## Calculated density of states near the Fermi level and Fermi velocity of crystals of space group P4/mmm that contain tellurium

For 8 crystals of space group P4/mmm that contain tellurium, the table gives the density of states near the Fermi level and Fermi velocity as calculated with r2SCAN. The calculations were run in VASP. The calculations start from structures that were relaxed earlier with PBEsol. The mean atomic mass follows from the formula of each crystal, so it is known before any calculation is run.

| crystal | DOS within 0.2 eV of the Fermi level (states/eV per atom) | mean atomic mass (u) | mean Fermi velocity (×10⁵ m/s) |
|---|---|---|---|
| GaTlTe2 | 0.562 | 132.3 | 5.1 |
| In2TeS | 0.335 | 97.3 | 9.5 |
| HgPbTe2 | 0.332 | 165.7 | 6.0 |
| HgSnTeSe | 0.318 | 131.5 | 7.6 |
| HgGeTeSe | 0.306 | 119.9 | 6.3 |
| Ga2TeS | 0.301 | 74.8 | 9.7 |
| MgHgTeSe | 0.234 | 107.9 | 7.7 |
| InCdTeSe | 0.218 | 108.5 | 11.3 |

In this table, a higher Fermi velocity mostly goes along with a lower mean atomic mass. In2TeS and InCdTeSe are one counterexample. The Fermi velocity of InCdTeSe (11.3 ×10⁵ m/s) is higher than that of In2TeS (9.5 ×10⁵ m/s), but the mean atomic mass of InCdTeSe (108.5 u) is higher than that of In2TeS (97.3 u).